Computed density, volume per atom and formation energy across crystals of space group Imm2 that contain carbon

Calculations with r2SCAN+rVV10 in VASP give the density, volume per atom and formation energy shown here. The set holds 7 crystals of space group Imm2 that contain carbon. The mean atomic mass is not a calculated result. It follows from the formula.

| crystal | mean atomic mass (u) | density (g/cm³) | volume per atom (Å³) | formation energy (eV/atom) |
|---|---|---|---|---|
| SiSn8C | 98.98 | 5.66 | 29.02 | 0.39 |
| SiGe8C | 62.11 | 5.13 | 20.10 | 0.26 |
| Si4Ge2PbC3 | 50.08 | 5.16 | 16.12 | 0.25 |
| Si4Ge2SnC3 | 41.23 | 4.28 | 15.98 | 0.23 |
| ZrSi4Ge2C3 | 38.49 | 4.36 | 14.66 | 0.07 |
| HfSi4Ge2C3 | 47.21 | 5.39 | 14.55 | 0.08 |
| SiC | 20.05 | 2.96 | 11.24 | 0.17 |

At the top of the range is SiSn8C, with the largest volume per atom: 29.02 Å³. At the bottom is SiC, with 11.24 Å³. Mean atomic mass and volume per atom tend to move together. Where the mean atomic mass is higher, the volume per atom is mostly larger. HfSi4Ge2C3 goes against this. Its mean atomic mass is higher than that of Si4Ge2SnC3, 47.21 u against 41.23 u. Yet its volume per atom is smaller: 14.55 Å³ against 15.98 Å³. Not all of these crystals may be possible to make. The calculations do not settle this, and some exist only on paper.